The table below gives the calculated mean nearest-neighbour distance, refractive index and maximum zone-centre phonon frequency without LO shift of 9 crystals that contain tantalum, obtained with r2SCAN in the unnamed code. Calculations of this kind do not show whether all of these crystals can be made, and some exist only on paper.

| crystal | structure | mean nearest-neighbour distance (Å) | long-wavelength refractive index | max. phonon at Γ, no LO shift (cm⁻¹) |
|---|---|---|---|---|
| K3TaO8 | I-42m | 1.838 | 1.61 | 901.6 |
| ScTa3O9 | Pnma | 1.979 | 2.31 | 920.5 |
| YTaO4 | Cmc2_1 | 1.996 | 2.10 | 890.3 |
| TaNbBi2O8 | P2 | 2.002 | 2.45 | 756.8 |
| Ca2TaAlO6 | Fm-3m | 2.050 | 2.01 | 926.0 |
| Ca2LaTaO6 | C2/m | 2.102 | 2.03 | 774.2 |
| Ba2TaAlO6 | Fm-3m | 2.149 | 2.08 | 781.6 |
| CsTaO3 | cubic perovskite | 2.225 | 2.39 | 431.2 |
| LiTaCu2Se4 | P-42m | 2.458 | 2.27 | 391.3 |

At the top end, Ca2TaAlO6 reaches a maximum zone-centre phonon frequency without LO shift of 926.0 cm⁻¹, and at the bottom end LiTaCu2Se4 has 391.3 cm⁻¹. The mean nearest-neighbour distance generally runs against the maximum zone-centre phonon frequency without LO shift: where one is higher, the other is usually smaller. Not every pair fits. Ca2TaAlO6 has a maximum zone-centre phonon frequency without LO shift of 926.0 cm⁻¹ and K3TaO8 one of 901.6 cm⁻¹, yet the mean nearest-neighbour distance of Ca2TaAlO6 (2.050 Å) is larger than that of K3TaO8 (1.838 Å).